This table contains calculated values of volume per atom and formation energy for 10 crystals of space group P6_3/mmc. The calculations used PBEsol and were carried out in VASP.

```
crystal  volume per atom (Å³)  formation energy (eV/atom)
BiF3                     12.8                      −2.417
RbZnCl3                  25.1                      −1.516
BaVS3                    20.9                      −1.451
Zr2InC                   17.9                      −0.789
HfBeSi                   13.8                      −0.701
ZrMn2                    13.8                      −0.231
InCu3                    13.7                      −0.011
NiCu3                    11.1                       0.020
Ni2Pd                    12.1                       0.183
NiCN2                     9.0                       0.214
```

Crystals with a larger volume per atom mostly have a lower formation energy. Zr2InC and BiF3 deviate from this tendency. Zr2InC has the larger volume per atom of the two (17.9 Å³ against 12.8 Å³), yet its formation energy is higher than that of BiF3 (−0.789 eV/atom against −2.417 eV/atom). The largest value of volume per atom is found for RbZnCl3, the smallest for NiCN2. The two values are 25.1 Å³ and 9.0 Å³. Mean volume per atom: 10.7 Å³ for the 3 crystals that contain nickel, 16.9 Å³ for the remaining crystals.